Computed elastic constant C12, linear thermal expansion coefficient at 300 K and density of states near the Fermi level of crystals of space group P6/mmm

This table collects elastic constant C12, linear thermal expansion coefficient at 300 K and density of states near the Fermi level for 9 crystals of space group P6/mmm, each calculated with PBEsol in VASP.

```
crystal,C12 (GPa),linear thermal expansion at 300 K (×10⁻⁶/K),DOS within 0.2 eV of the Fermi level (states/eV per atom)
LuB2,49.99,6,0.289
YZn5,58.10,17,0.316
NaHg2,33.55,41,0.318
CaHg2,58.40,30,0.491
YCo3B2,105.00,8,0.555
LaCu2,86.13,11,0.606
NiSn,106.29,12,0.622
TaAl2,143.08,10,0.638
BaPd5,86.46,11,0.937
```

As a rule, the entries with a higher density of states near the Fermi level are also those with a higher elastic constant C12. Compare BaPd5 with NiSn. BaPd5 has the higher density of states near the Fermi level, 0.937 states/eV per atom against 0.622 states/eV per atom, and still its elastic constant C12 of 86.46 GPa is lower than the 106.29 GPa of NiSn. Of all entries, TaAl2 has the highest elastic constant C12 (143.08 GPa) and NaHg2 the lowest (33.55 GPa).